Band gap and mean nearest-neighbour distance for a set of crystals that contain barium

Calculated band gap and mean nearest-neighbour distance are given for 12 crystals that contain barium, using PBE as implemented in the unnamed plane-wave code.

| crystal | band gap (eV) | mean nearest-neighbour distance (Å) |
|---|---|---|
| Ba2RuSnO6 (Fm-3m) | 0.000 | 2.21 |
| Ba2Hg3Pd7O14 (C2/m) | 0.000 | 2.09 |
| Ba2SrNb3O9 (P4/mmm) | 0.000 | 2.21 |
| Ba2Sr2RuMoO8 (Amm2) | 0.176 | 2.18 |
| BaSnS3 (P6_3/mmc) | 0.469 | 2.75 |
| KBa2AsBr2 (P-6m2) | 1.124 | 3.32 |
| BaS (CsCl type) | 1.573 | 3.33 |
| Ba2H3NO6 (P-62m) | 2.914 | 1.38 |
| Ba2CaTeO6 (I4/m) | 3.105 | 2.18 |
| BaSrZr2O6 (Pm) | 3.276 | 2.23 |
| BaSr2Hf3O9 (P-3m1) | 3.710 | 2.25 |
| Ba2LaTaO6 (R-3) | 3.726 | 2.20 |

The largest mean nearest-neighbour distance in the table belongs to BaS (3.33 Å), the smallest to Ba2H3NO6 (1.38 Å). In this set, mean nearest-neighbour distance and band gap appear unrelated. Nearly the same mean nearest-neighbour distance (2.21 Å, 2.23 Å) does not imply similar band gap, as Ba2SrNb3O9 (0.000 eV) and BaSrZr2O6 (3.276 eV) show.

Some of these crystals exist only on paper, and calculations of this type cannot tell whether all of them can be made.